### Crystals of space group P2: calculated volume per atom, lattice parameter c, effective electron mass and lattice parameter b

Using rSCAN calculations run in VASP 6.6.1, the volume per atom, lattice parameter c, effective electron mass and lattice parameter b were determined for 7 crystals of space group P2. The results are shown below.

```
crystal    volume per atom (Å³)  c (Å)  electron mass (mₑ)  b (Å)
LaScTa2O8                  12.8   5.28                 2.4  5.711
LuScTa2O8                  12.1   5.17                 1.8  5.710
MgZnMo2O8                  10.8   4.88                 1.5  5.700
MgZnW2O8                   10.9   4.92                 1.7  5.690
GeSn3O8                    11.1   5.12                 0.2  5.632
MgZnTe2O8                  11.0   5.03                 0.3  5.609
ScTa2AlO8                  10.8   5.00                 1.8  5.591
```

The volume per atom and the lattice parameter c broadly rise together. Where the volume per atom is larger, the lattice parameter c is usually larger too. Comparing MgZnW2O8 with ScTa2AlO8 shows a departure from the tendency: MgZnW2O8 has the larger volume per atom (10.9 Å³ versus 10.8 Å³) but the smaller lattice parameter c (4.92 Å versus 5.00 Å). The 3 crystals that contain tantalum have a mean volume per atom of 11.9 Å³, while the mean for the remaining crystals is 10.9 Å³.